**Calculated net spin moment per atom and density of crystals that contain hafnium**

For 8 crystals that contain hafnium, we calculated the net spin moment per atom and density with PBE, using the unnamed code. The results are collected in the table below. Whether each of these crystals can actually be made is not shown by such calculations. Some of them are known only on paper.

```
crystal,structure,net moment per atom (μB),density (g/cm³)
HfMnZn,Ama2,0.15,10.857
ZrHfCrN3,P3m1,0.00,9.273
Hf2FeCuO6,R3,0.50,7.945
SrHfFe2O6,P4/mmm,0.45,7.419
KHf2RuO6,C2/m,0.10,6.440
Ca2HfRuO6,C2/m,0.20,6.089
HfTi2NbO8,Cmm2,0.08,5.911
HfTi2VO8,Cmm2,0.08,5.669
```

No systematic connection between the density and the net spin moment per atom is apparent in these results. The values of the net spin moment per atom span a range between ZrHfCrN3, at 0.00 μB, and Hf2FeCuO6, at 0.50 μB.